For 16 point defects in crystals that contain nitrogen, the table gives the distance to the site's neighbours, density of states near the Fermi level and change in volume per atom. The values come from calculations with r2SCAN, carried out in the unnamed code.

| crystal | crystal structure | defect | mean distance to neighbours (Å) | DOS within 0.4 eV of the Fermi level (states/eV per atom) | change in volume (%) |
|---|---|---|---|---|---|
| TiNbCN | P-6m2 | 16.7% Mn | 2.054 | 0.5 | -0.15 |
| Ti2N | I4_1/amd | F-doped, cell of 30 atoms | 2.156 | 0.5 | 0.36 |
| Nb5C2N3 | Cm | Ti-doped, cell of 30 atoms | 2.233 | 0.5 | -0.53 |
| MoN | P6_3mc | 4.17% Ir | 2.233 | 0.3 | 0.31 |
| HfTi2CN2 | Imm2 | Fe-doped, cell of 30 atoms | 2.235 | 0.3 | 0.11 |
| HfNb3Mo2N6 | P3m1 | Cr-doped, cell of 48 atoms | 2.235 | 0.3 | -0.03 |
| ZrNbN2 | P-6m2 | C-doped, cell of 36 atoms | 2.246 | 0.4 | 0.34 |
| WN | WC type | Co-doped, cell of 36 atoms | 2.256 | 0.4 | -0.51 |
| Hf5TiN6 | P-3m1 | Zr-doped, cell of 48 atoms | 2.277 | 0.3 | 0.16 |
| Zr2InN | P6_3/mmc | C-doped, cell of 32 atoms | 2.285 | 0.4 | 0.60 |
| TaN | WC type | S-doped, cell of 36 atoms | 2.339 | 0.1 | 2.38 |
| NbN | WC type | Ge-doped, cell of 36 atoms | 2.356 | 0.2 | 0.20 |
| Zr4HfTiN6 | Cm | S-doped, cell of 36 atoms | 2.445 | 0.3 | 2.91 |
| Zr3HfTiN5 | R3m | Pb-doped, cell of 40 atoms | 2.448 | 0.3 | 2.53 |
| Al6Ga2P3N5 | R3m | Sn-doped, cell of 48 atoms | 2.474 | 0.1 | 1.24 |
| Ti2AlN | P6_3/mmc | 6.25% Pb | 2.691 | 0.4 | 3.49 |

The distance to the site's neighbours is largest for Ti2AlN with 6.25% Pb (2.691 Å). It is smallest for TiNbCN with 16.7% Mn (2.054 Å). As a rule, a larger distance to the site's neighbours goes with a larger change in volume per atom, though the rule need not hold for every pair. Compare Co-doped WN with F-doped Ti2N. The distance to the site's neighbours is 2.256 Å for Co-doped WN and 2.156 Å for F-doped Ti2N. The change in volume per atom, however, is -0.51 % for Co-doped WN and 0.36 % for F-doped Ti2N, so it is smaller for Co-doped WN. For the 3 crystals that contain carbon, the mean distance to the site's neighbours is 2.174 Å. It is 2.342 Å for all other crystals. S-doped TaN and Ge-doped NbN have nearly the same distance to the site's neighbours, 2.339 Å and 2.356 Å. Their changes in volume per atom differ clearly, at 2.38 % and 0.20 %.